Crystals of two elements compared by band gaps

Using TPSS in VASP, we computed the band gaps of 11 crystals of two elements. The table summarizes what came out. Keep in mind that the geometries come from an earlier relaxation with r2SCAN. Do not count the mean atomic mass among the computed results. It is fixed by the formula.

```
crystal  structure  mean atomic mass (u)  band gap (eV)
SiO2          C2/c                 20.03           6.22
NaI      rock salt                 74.95           3.97
GeO2          Pccn                 34.88           3.56
RbO           Immm                 50.73           2.32
SnC         P6_3mc                 65.36           0.69
MgTe     rock salt                 75.95           0.68
Ag2Se         Cmce                 98.24           0.00
NbN      NiAs type                 53.46           0.00
Fe2Se3        R-3c                 69.72           0.00
PdPb2       I4/mcm                173.61           0.00
AlW           P3m1                105.41           0.00
```

The table shows an inverse tendency between band gap and mean atomic mass. A larger band gap mostly comes with a lower mean atomic mass. A counterexample: NaI (band gap 3.97 eV, mean atomic mass 74.95 u) and NbN (band gap 0.00 eV, mean atomic mass 53.46 u). The band gap of NaI is larger, yet its mean atomic mass is higher. Averaged over the 3 crystals that contain oxygen, the band gap is 4.03 eV, compared with 0.67 eV for the remaining crystals.